## Calculated formation energy and density of states near the Fermi level for crystals of two elements

The table lists formation energy and density of states near the Fermi level for 16 crystals of two elements, calculated at the r2SCAN level with the unnamed plane-wave code.

```
crystal           formation energy (eV/atom)  DOS within 0.2 eV of the Fermi level (states/eV per atom)
HgO (R3m)                             −0.236                                                      0.075
In2Ru (Fddd)                          −0.028                                                      0.115
SnPb7 (P3m1)                           0.172                                                      0.240
TaW7 (C2/m)                           −0.057                                                      0.351
TaW6 (Fmmm)                           −0.035                                                      0.361
TiAl2 (Cmmm)                          −0.476                                                      0.399
Li5Zn2 (R-3m)                         −0.099                                                      0.410
Ni2Cu7 (P-31m)                         0.019                                                      0.507
CdAs (rock salt)                       0.060                                                      0.540
Ti2Ge (P-62m)                         −0.682                                                      0.564
V2B (CdI2 type)                       −0.228                                                      0.685
ThAl (Cmcm)                           −0.368                                                      0.941
TiPd7 (Fm-3m)                         −0.329                                                      1.002
Os3Ge (P6_3/mmc)                       0.551                                                      1.062
Pt9Mo (P-6m2)                         −0.031                                                      1.315
TaNb (CsCl type)                       0.006                                                      1.409
```

No clear link between formation energy and density of states near the Fermi level appears among these crystals.